Here are the shear modulus, mean nearest-neighbour distance and elastic constant C11 I calculated for 7 crystals with the Heusler structure that contain tin, using PBEsol as implemented in GPAW. The column with the mean atomic mass needs no calculation, as it is fixed by the formula.

```
crystal	shear modulus (GPa)	mean atomic mass (u)	mean nearest-neighbour distance (Å)	C11 (GPa)
TiCo2Sn	85.1	71.1	2.601	268.2
TiNi2Sn	42.2	71.0	2.614	196.7
FeRu2Sn	96.3	94.2	2.663	318.7
LiPd2Sn	25.2	84.6	2.710	131.2
HfRu2Sn	117.0	124.8	2.759	373.5
Li2AgSn	18.9	60.1	2.785	53.1
Li2CdSn	19.3	61.2	2.866	47.6
```

No crystal in the table has an elastic constant C11 above that of HfRu2Sn, which is 373.5 GPa, or below that of Li2CdSn, which is 47.6 GPa. The shear modulus and the elastic constant C11 broadly go together here, so that a higher shear modulus usually comes with a higher elastic constant C11. Not every pair fits, though. Li2CdSn has a shear modulus of 19.3 GPa and Li2AgSn one of 18.9 GPa, so Li2CdSn is the one with the higher shear modulus, and still its elastic constant C11 of 47.6 GPa is lower than the 53.1 GPa of Li2AgSn. Averaged over the 3 crystals that contain lithium, the elastic constant C11 is 77.3 GPa, compared with 289.3 GPa for the rest.